# Computed Poisson's ratio and shear modulus for a set of crystals that contain arsenic

Below we give the Poisson's ratio and shear modulus for 18 crystals that contain arsenic, as calculated with LDA in CP2K.

```
crystal               Poisson's ratio  shear modulus (GPa)
B4AsN3 (P-43m)                  0.149                  255
B4Sb3As (P-43m)                 0.163                  101
Ga4SbAsP2 (P-42m)               0.244                   46
LaAs (rock salt)                0.248                   46
Al2Ga2SbAs3 (Pm)                0.251                   41
Al3Ga3Sb2As3P (P31m)            0.257                   41
Al6SbAs4P (C222)                0.260                   42
Al2AsP (Pmn2_1)                 0.262                   46
Al5As2P3 (I-4m2)                0.263                   47
Al4AsP3 (P-43m)                 0.264                   48
Al2GaInSb2As2 (Pm)              0.269                   33
Al2InAs3 (Imm2)                 0.271                   37
GaInAsP (Pmm2)                  0.272                   39
Al2InAsP2 (I-4m2)               0.274                   41
GaIn2AsP2 (I-4m2)               0.284                   36
CdGeAs2 (I-42d)                 0.291                   31
In2AsP (P-4m2)                  0.296                   30
Al4SbAs3 (Pm-3m)                0.384                   21
```

- The highest Poisson's ratio belongs to Al4SbAs3 (0.384) and the lowest Poisson's ratio to B4AsN3 (0.149).
- A higher shear modulus mostly goes with a lower Poisson's ratio in this set.
- The trend does not hold for Al4AsP3 and Al2Ga2SbAs3. Although the shear modulus of Al4AsP3 is higher (48 GPa against 41 GPa), its Poisson's ratio is higher (0.264 against 0.251).
- Al5As2P3 and Al3Ga3Sb2As3P form another exception. Al5As2P3 has the higher shear modulus (47 GPa versus 41 GPa), yet its Poisson's ratio is higher (0.263 versus 0.257).